The following table gives the calculated mean nearest-neighbour distance and density of 9 crystals of space group R-3m. The calculations were carried out with PBE in VASP. No calculation enters the mean atomic mass, which is fixed by the formula of each crystal. It is known that PBE usually overestimates volumes slightly. The densities are correspondingly slightly too low.

| crystal | mean nearest-neighbour distance (Å) | mean atomic mass (u) | density (g/cm³) |
|---|---|---|---|
| Pt3Te4 | 2.667 | 156.52 | 10.55 |
| ZnCd2Ag4Pd | 2.806 | 103.51 | 9.63 |
| Fe3Co2 | 2.446 | 57.08 | 8.27 |
| Ti4WC5 | 2.163 | 43.54 | 7.07 |
| BaGe3 | 2.899 | 88.81 | 5.76 |
| Ti4MoC5 | 2.164 | 34.75 | 5.65 |
| Ti4CrC5 | 2.128 | 30.35 | 5.15 |
| Mg4Cu3O7 | 2.115 | 28.56 | 4.94 |
| K4ZnAs2 | 2.944 | 53.09 | 2.35 |

A tendency is seen for the mean atomic mass to increase with the mean nearest-neighbour distance: crystals with a larger mean nearest-neighbour distance mostly show a higher mean atomic mass. Comparison of K4ZnAs2 with Pt3Te4 shows a departure from this pattern. The mean nearest-neighbour distance of K4ZnAs2 is larger (2.944 Å compared with 2.667 Å), whereas its mean atomic mass is lower (53.09 u compared with 156.52 u). Among the crystals listed, K4ZnAs2 has the largest mean nearest-neighbour distance, at 2.944 Å, whereas the smallest mean nearest-neighbour distance, 2.115 Å, belongs to Mg4Cu3O7. When one element is exchanged for its heavier homologue down the group, as in Ti4CrC5 2.128 Å, Ti4MoC5 2.164 Å, Ti4WC5 2.163 Å, the mean nearest-neighbour distance does not change in a single direction.